**Table of formation energy, volume per atom and lattice parameter c for crystals of space group I-4**

We calculated the formation energy, volume per atom and lattice parameter c of 6 crystals of space group I-4 with PW91 in GPAW, and the table summarizes the results.

```
crystal    formation energy (eV/atom)  volume per atom (Å³)    c (Å)
SnSiO4                         −2.048                 18.46   7.8247
TiSiO4                         −2.902                 21.04   7.9631
ZnHgSiS4                       −0.575                 23.37   9.8283
SiGeO4                         −2.167                 15.91   7.5134
ZnHgSiTe4                      −0.202                 33.21  11.3986
ZnHgSiSe4                      −0.456                 26.85  10.4512
```

ZnHgSiTe4 has the highest formation energy in the table (−0.202 eV/atom), and TiSiO4 the lowest (−2.902 eV/atom). The formation energy and the lattice parameter c tend to go together in this table: a higher formation energy usually comes with a larger lattice parameter c.

Compare SnSiO4 with TiSiO4. Although SnSiO4 has the higher formation energy (−2.048 eV/atom versus −2.902 eV/atom), its lattice parameter c of 7.8247 Å is smaller than the 7.9631 Å of TiSiO4. Of the crystals in the table, 3 contain oxygen. Their mean formation energy is −2.372 eV/atom, while the others average −0.411 eV/atom.